For 8 crystals that contain niobium, the volume per atom, formation energy and density were calculated with PBE using VASP. The results are collected in the following table.

```
crystal       structure  volume per atom (Å³)  formation energy (eV/atom)  density (g/cm³)
Nb2AsN               Pc                15.504                     -0.5433            7.357
NbGe2Sn            P3m1                27.810                      0.5062            5.327
Ta4NbVC2N4         P3m1                10.803                     -0.8475           12.139
Y4NbBi2SbS14       C2/m                24.660                     -1.0143            4.399
Hf2NbWO8             P1                11.240                     -2.7610            9.377
TaNbC2               C2                12.235                     -0.1371           10.107
NbPSe4             Cmmm                23.552                     -0.1799            5.168
NbAu3Se3S           R3m                28.067                     -0.3706            7.046
```

The largest volume per atom in the table belongs to NbAu3Se3S, at 28.067 Å³. The smallest belongs to Ta4NbVC2N4, at 10.803 Å³. The volume per atom and the density tend to move in opposite directions: where the volume per atom is larger, the density is mostly lower. NbAu3Se3S and Y4NbBi2SbS14 run against this tendency. NbAu3Se3S has the larger volume per atom of the two (28.067 Å³ against 24.660 Å³), yet its density is higher (7.046 g/cm³ against 4.399 g/cm³). The mean atomic mass of NbAu3Se3S is 119.1 u, whereas that of Y4NbBi2SbS14 is 65.3 u. This difference accounts for NbAu3Se3S being the denser crystal, even though its volume per atom is larger.